Each of the 11 crystals of three elements in this table has its transverse speed of sound and Poisson's ratio from a PET-OMAD-S calculation run in UPET.

| crystal | transverse speed of sound (km/s) | Poisson's ratio |
|---|---|---|
| MgZnSn (half-Heusler) | 2.003 | 0.32 |
| NbWO5 (Amm2) | 3.305 | 0.35 |
| Mg3SbAs (C2/m) | 2.312 | 0.31 |
| Cd3PbS4 (Pm-3m) | 2.176 | 0.30 |
| Ga2InN3 (P3m1) | 3.407 | 0.29 |
| Ti3NbH8 (Pm-3m) | 1.371 | 0.47 |
| CuAgRu (I4mm) | 2.300 | 0.35 |
| Cd6SeS5 (P31m) | 1.796 | 0.37 |
| Mg7CdSi4 (P-43m) | 3.829 | 0.21 |
| BaMg2Bi2 (P-3m1) | 1.819 | 0.24 |
| MgCd3Te4 (P-43m) | 1.508 | 0.36 |

Ti3NbH8 has the lowest transverse speed of sound in the set, 1.371 km/s, while that of Mg7CdSi4 is the highest, at 3.829 km/s. Sorting the table by Poisson's ratio reveals a broad trend: crystals with a higher Poisson's ratio mostly have a lower transverse speed of sound. The rule does not hold for every pair. NbWO5 has a higher Poisson's ratio than BaMg2Bi2 (0.35 against 0.24), yet a higher transverse speed of sound (3.305 km/s against 1.819 km/s).